Calculated band gap and net spin moment per atom for sheets that contain sulfur

The band gap and net spin moment per atom shown here were calculated for 10 sheets that contain sulfur with CP2K at the LDA level. The calculations start from structures that had already been relaxed with rev-vdW-DF2.

<table>
<tr><th>crystal</th><th>form</th><th>band gap (eV)</th><th>net moment per atom (μB)</th></tr>
<tr><td>MnPS3</td><td>2 layers</td><td>0.000</td><td>1.00</td></tr>
<tr><td>MnCrP2S6</td><td>2 layers</td><td>0.000</td><td>0.70</td></tr>
<tr><td>MnBi2Te2S2</td><td>2 layers</td><td>0.000</td><td>0.71</td></tr>
<tr><td>CrBiS2Br2</td><td>2 layers</td><td>0.000</td><td>0.50</td></tr>
<tr><td>TiMnS2Br2</td><td>single layer</td><td>0.000</td><td>0.80</td></tr>
<tr><td>CrCoS2Br2</td><td>single layer</td><td>0.000</td><td>0.00</td></tr>
<tr><td>CrSBr</td><td>single layer</td><td>0.279</td><td>1.00</td></tr>
<tr><td>CrPS4</td><td>2 layers</td><td>0.495</td><td>0.50</td></tr>
<tr><td>MnBi2S4</td><td>2 layers</td><td>0.711</td><td>0.71</td></tr>
<tr><td>MnSnP2S6</td><td>2 layers</td><td>1.074</td><td>0.50</td></tr>
</table>

The table shows no clear relation between net spin moment per atom and band gap. MnCrP2S6 and MnBi2S4 nearly match in net spin moment per atom (0.70 μB and 0.71 μB), whereas their band gaps stand clearly apart at 0.000 eV and 0.711 eV.